For 17 crystals of two elements, I computed the elastic constant C44, density of states near the Fermi level and Poisson's ratio with the unnamed plane-wave code at the r2SCAN level, and the results are collected in the following table.

```
crystal               C44 (GPa)  DOS within 0.2 eV of the Fermi level (states/eV per atom)  Poisson's ratio
NbAl3 (I4/mmm)            115.7                                                       0.11             0.17
TaC (rock salt)           193.0                                                       0.30             0.22
TaGa3 (I4/mmm)             80.1                                                       0.16             0.24
YZn2 (cubic Laves)         49.4                                                       0.58             0.26
NbRh3 (Cu3Au type)        192.6                                                       0.53             0.26
Ni2Ir7 (P-31m)            162.8                                                       1.18             0.27
Ru8W (I4/mmm)             235.4                                                       1.08             0.28
Cr2N (P-31m)              176.8                                                       0.97             0.29
TaGe (rock salt)           38.4                                                       0.58             0.30
PaN (rock salt)            73.2                                                       0.58             0.31
Ni4W (I4/m)               157.6                                                       0.87             0.32
AlCu2 (I4/mmm)            111.5                                                       0.22             0.35
Zn2Ge (antifluorite)       29.1                                                       0.18             0.37
LaAg2 (P6/mmm)             19.8                                                       0.78             0.37
ThCo2 (cubic Laves)        43.8                                                       1.16             0.39
CoGe (CsCl type)           24.8                                                       0.25             0.40
PdSe (P4_2/mmc)             7.7                                                       0.29             0.43
```

The elastic constant C44 is highest for Ru8W and lowest for PdSe, with values of 235.4 GPa and 7.7 GPa. A higher elastic constant C44 usually goes with a lower Poisson's ratio in this table. The tendency does not hold for Ru8W and NbAl3. The elastic constant C44 is 235.4 GPa for Ru8W and 115.7 GPa for NbAl3, so it is higher for Ru8W, whereas the Poisson's ratio of Ru8W (0.28) is higher than that of NbAl3 (0.17). Cr2N and TaGa3 also depart from the tendency. Although the elastic constant C44 of Cr2N is higher, at 176.8 GPa compared with 80.1 GPa for TaGa3, its Poisson's ratio (0.29) is higher than that of TaGa3 (0.24). Crystals that contain germanium, of which there are 3, average 30.8 GPa in elastic constant C44, while the others average 115.7 GPa.